### Band gap and electron affinity of films that contain cadmium

This table brings together 12 films that contain cadmium and reports their band gap and electron affinity, which we compute with HSE06@PBE in GPAW. Before these calculations, the crystal structures had been relaxed with r2SCAN.

```
crystal          crystal structure    film  band gap (eV)  electron affinity (eV)
BaCd2As2(10-11)              P-3m1  10.4 Å           0.89                    3.82
CdPbSeS(11-20)                P3m1   6.1 Å           1.76                    3.53
CdBiS2Br(010)                 C2/m   6.0 Å           1.90                    4.42
Cd6TeS5(100)                    C2  12.6 Å           2.05                    4.21
Cd2HgSeS2(010)                  Cm   8.3 Å           2.05                    4.31
ZnCdSeS(010)                Pmc2_1  21.1 Å           2.14                    4.12
Cd4TeSeS2(010)                  Cm   8.6 Å           2.28                    3.94
ZnCdSe2(11-20)                P3m1   8.2 Å           2.61                    3.83
CdGeO3(11-20)                 R-3c   5.3 Å           2.73                    4.69
CdZnS2(11-20)                  R3m   9.9 Å           2.87                    3.82
ZnCdTeSe(11-20)                R3m   4.3 Å           2.87                    3.24
CdF2(111)                 fluorite   6.2 Å           5.31                    4.57
```

CdF2(111) has the largest band gap in the table, 5.31 eV, and BaCd2As2(10-11) the smallest, 0.89 eV. In this set, the electron affinity does not follow the band gap in any recognizable way.